## Crystals that contain silicon: minimum direct gaps

This brief covers 17 crystals that contain silicon. The minimum direct gaps in the table come from my LDA calculations in GPAW 26.7.0. All calculations start from structures relaxed with r2SCAN. The mean atomic mass needs no calculation. It is fixed by the formula.

```
crystal	structure	minimum direct gap (eV)	mean atomic mass (u)
SiO2	P6_3/mmc	6.580	20
SiO2	R32	6.530	20
Si5GeN8	Cc	4.324	23
TiSi2C3	P3m1	1.189	23
Si3GeO8	C2/m	3.984	24
Si4GeC5	P3m1	2.959	25
Ca2TiSiO6	Fm-3m	2.430	25
Si9C	I-4	1.034	26
Si5SnN8	Pm	3.242	27
SiGe3O8	C2/m	2.288	31
HfSi3O8	C2/m	3.303	33
Si7Ge	I-42m	0.570	34
ZrSi3GeSnN8	R3m	0.967	34
ZrHf2SiO8	P-42m	3.804	50
ZnBeSi2As4	I-42m	0.548	54
SiGe3	R3m	0.283	61
Ru4Si3Ge	R3	0.279	70
```

Of all entries, SiO2 (P6_3/mmc) shows the largest minimum direct gap, 6.580 eV. At the other end is Ru4Si3Ge, with 0.279 eV. I see a tendency for a higher mean atomic mass to go with a smaller minimum direct gap. It is not without exceptions. ZrHf2SiO8 and TiSi2C3 do not fit the tendency. With 50 u against 23 u, ZrHf2SiO8 has the higher mean atomic mass, while its minimum direct gap of 3.804 eV is larger than the 1.189 eV of TiSi2C3. The tendency also fails for HfSi3O8 and Ca2TiSiO6. I get 33 u and 25 u for the mean atomic mass, so HfSi3O8 has the higher mean atomic mass, but I get 3.303 eV and 2.430 eV for the minimum direct gap, so its minimum direct gap is larger. Averaged over the 7 crystals that contain oxygen, the minimum direct gap is 4.131 eV, against 1.540 eV for the rest.